**A comparison of band gaps in crystals of space group P3m1 that contain carbon**

Calculations with GLLB-SC in GPAW 26.7.0 provided the band gaps of 6 crystals of space group P3m1 that contain carbon, which are presented in the following table. Structural relaxation was carried out beforehand with a different method, PBE. The column for mean atomic mass is derived from the chemical formulae rather than from the calculations.

| crystal | band gap (eV) | mean atomic mass (u) |
|---|---|---|
| Si7SnC8 | 1.796 | 25.7 |
| SiGePb2C4 | 0.458 | 70.4 |
| SiC | 3.108 | 20.0 |
| SiGeSn2C4 | 2.205 | 48.3 |
| Si3PbC4 | 0.781 | 42.4 |
| ZrSiC2 | 1.449 | 35.8 |

On the whole, a larger band gap is accompanied by a lower mean atomic mass. One departure from the trend concerns SiGeSn2C4 and ZrSiC2. With 2.205 eV against 1.449 eV, SiGeSn2C4 has the larger band gap, but its mean atomic mass (48.3 u) is higher than that of ZrSiC2 (35.8 u). The band gap ranges from 0.458 eV for SiGePb2C4 to 3.108 eV for SiC.